The following table gives minimum optical phonon frequency and band gap for 10 crystals of space group P-3m1 that contain bismuth. Each value is a calculated one. The method is LDA, and the program is SIESTA.

```
crystal,min. optical phonon at Γ (cm⁻¹),band gap (eV)
Pb2Bi2Se5,31.89,0.214
GaCu2BiO4,22.80,0.754
Mg3Bi2,54.63,0.000
Mg2CdBi2,51.08,0.000
Pt2Bi2Te5,30.79,0.000
Ge2Bi2Se5,33.16,0.165
GaAu2BiO4,30.47,0.396
GaAg2BiO4,11.44,0.654
CaPb2Bi2,27.70,0.000
Li2GaBiO4,-140.95,0.955
```

The minimum optical phonon frequency and the band gap tend to move in opposite directions. A higher minimum optical phonon frequency usually goes with a smaller band gap. An exception is Pb2Bi2Se5. Its minimum optical phonon frequency of 31.89 cm⁻¹ is higher than the 27.70 cm⁻¹ of CaPb2Bi2. Its band gap of 0.214 eV is larger than the 0.000 eV of CaPb2Bi2. Ge2Bi2Se5 and Pt2Bi2Te5 also break the trend. Ge2Bi2Se5 has the higher minimum optical phonon frequency, 33.16 cm⁻¹ compared with 30.79 cm⁻¹. But its band gap, 0.165 eV, is larger than the 0.000 eV of Pt2Bi2Te5. Among these crystals, 4 contain oxygen. Their mean minimum optical phonon frequency is -19.06 cm⁻¹. For the rest it is 38.21 cm⁻¹. Compare Pt2Bi2Te5 and GaAu2BiO4. Their minimum optical phonon frequency is almost equal, at 30.79 cm⁻¹ and 30.47 cm⁻¹. Their band gap differs, at 0.000 eV and 0.396 eV. Along GaCu2BiO4 22.80 cm⁻¹, GaAg2BiO4 11.44 cm⁻¹, GaAu2BiO4 30.47 cm⁻¹, only one element is replaced, each time by the next one down its group. The minimum optical phonon frequency changes direction along the way. Calculated with LDA, band gaps tend to be smaller than measured values. Negative values in the phonon table mark imaginary frequencies. Where they occur, the structure is not stable in this form.